### Table of transverse speed of sound, elastic constant C13 and elastic constant C11 for crystals of space group P3m1

The table below lists the transverse speed of sound, elastic constant C13 and elastic constant C11 of 12 crystals of space group P3m1, all calculated with PBEsol in the unnamed plane-wave code.

| crystal | transverse speed of sound (km/s) | C13 (GPa) | C11 (GPa) |
|---|---|---|---|
| HfNbMo2N4 | 3.766 | 204.9 | 565.13 |
| ZrNb2VN4 | 4.810 | 170.1 | 564.84 |
| HfTa2CN2 | 3.444 | 242.8 | 540.04 |
| ZrHf2CN2 | 3.989 | 159.8 | 497.54 |
| TaGaN2 | 2.701 | 134.0 | 308.56 |
| CoNi2W2Si4 | 2.940 | 149.8 | 274.91 |
| Zn5CdO6 | 2.378 | 104.6 | 180.17 |
| Y2GaN3 | 2.578 | 107.9 | 174.22 |
| Si7Ge5 | 3.967 | 35.9 | 168.57 |
| Al3CuAg | 2.372 | 57.4 | 159.83 |
| SiGe11 | 3.056 | 27.3 | 138.14 |
| AlGaBiP | 2.159 | 31.8 | 92.55 |

ZrNb2VN4 has the highest transverse speed of sound in the table, at 4.810 km/s, and AlGaBiP the lowest, at 2.159 km/s. Crystals with a higher transverse speed of sound tend to have a higher elastic constant C11 as well, though not in every case. Not every crystal fits. Si7Ge5 has a transverse speed of sound of 3.967 km/s and TaGaN2 one of 2.701 km/s, so the transverse speed of sound of Si7Ge5 is higher. Yet the elastic constant C11 of Si7Ge5 is lower: 168.57 GPa against 308.56 GPa.

Not all of these crystals are necessarily real. Calculations of this kind do not show which ones can be made, and a few exist only on paper.